Work function, surface energy, density of states near the Fermi level and mean nearest-neighbour distance for a set of films with (100) faces that contain boron

Shown below are 11 films with (100) faces that contain boron with their work function, surface energy, density of states near the Fermi level and mean nearest-neighbour distance. All values were calculated with r2SCAN using the unnamed plane-wave code.

```
crystal        crystal structure    film  work function (eV)  surface energy (J/m²)  DOS within 0.2 eV of the Fermi level (states/eV per atom)  mean nearest-neighbour distance (Å)
AlBP2(100)                  C2/m  17.7 Å                5.32                   0.85                                                       0.18                                 2.01
LaNiBP(100)               P4/nmm   8.1 Å                3.49                   1.20                                                       0.37                                 2.15
LaBC(100)                   I4mm   6.0 Å                3.38                   1.30                                                       0.34                                 1.77
Ti2BC(100)                P2_1/m   8.7 Å                3.11                   1.75                                                       0.33                                 2.01
YNi2B2C(100)              I4/mmm   3.5 Å                4.26                   2.30                                                       0.50                                 1.80
LuNi2B2C(100)             I4/mmm   6.9 Å                4.28                   2.52                                                       0.46                                 1.81
ScNbB2(100)               Pmn2_1   7.9 Å                3.49                   2.54                                                       0.36                                 2.06
RuB2(100)                   Pmmn   8.6 Å                5.04                   2.69                                                       0.27                                 1.88
Ni2B(100)                 I4/mcm   7.5 Å                4.38                   2.95                                                       0.64                                 2.00
ZrCoBC(100)               P4/nmm   5.0 Å                4.31                   3.11                                                       0.63                                 1.81
VCoB2(100)                 I-4m2   4.4 Å                4.61                   3.91                                                       0.78                                 1.93
```

Of the crystals in the table, VCoB2(100) has the highest density of states near the Fermi level at 0.78 states/eV per atom, and AlBP2(100) has the lowest, at 0.18 states/eV per atom. There is a tendency for a higher density of states near the Fermi level to go with a higher surface energy. The trend does not hold everywhere. Compared with RuB2(100), LaNiBP(100) has a higher density of states near the Fermi level (0.37 states/eV per atom against 0.27 states/eV per atom), but its surface energy is lower (1.20 J/m² against 2.69 J/m²). YNi2B2C(100) and ScNbB2(100) also go against the trend. YNi2B2C(100) has the higher density of states near the Fermi level of the two, 0.50 states/eV per atom against 0.36 states/eV per atom, and still its surface energy is lower, with 2.30 J/m² for YNi2B2C(100) and 2.54 J/m² for ScNbB2(100).